**Table of transverse speed of sound and maximum zone-centre phonon frequency without LO shift for crystals of two elements**

For each of 16 crystals of two elements, the transverse speed of sound and maximum zone-centre phonon frequency without LO shift were calculated with PBE in GPAW 26.7.0 and entered in the table below.

| crystal | structure | transverse speed of sound (km/s) | max. phonon at Γ, no LO shift (cm⁻¹) |
|---|---|---|---|
| SiC | rock salt | 7.060 | 396 |
| VB2 | P6/mmm | 6.845 | 918 |
| Mg2Si | antifluorite | 4.810 | 274 |
| Si5Sn | P3m1 | 4.030 | 478 |
| SiGe | Pmma | 3.803 | 467 |
| TaCo3 | Cu3Au type | 3.388 | 259 |
| LaP | rock salt | 2.964 | 157 |
| FeRh | CsCl type | 2.817 | 184 |
| NbW2 | I4/mmm | 2.745 | 243 |
| PdAs2 | Pa-3 | 2.602 | 250 |
| GeSe | R3m | 2.169 | 153 |
| ZnTe | zinc blende | 2.044 | 171 |
| LaZn | CsCl type | 2.025 | 114 |
| CdSe | rock salt | 2.017 | 81 |
| YHg | CsCl type | 1.721 | 95 |
| Ga2Pt | antifluorite | 1.473 | 164 |

Of the crystals in the table, VB2 has the highest maximum zone-centre phonon frequency without LO shift, at 918 cm⁻¹, and CdSe the lowest, at 81 cm⁻¹. Sorting the table by transverse speed of sound shows the maximum zone-centre phonon frequency without LO shift increasing for the most part. An exception is LaP: its transverse speed of sound is higher than that of PdAs2 (2.964 km/s against 2.602 km/s), yet its maximum zone-centre phonon frequency without LO shift is lower (157 cm⁻¹ against 250 cm⁻¹).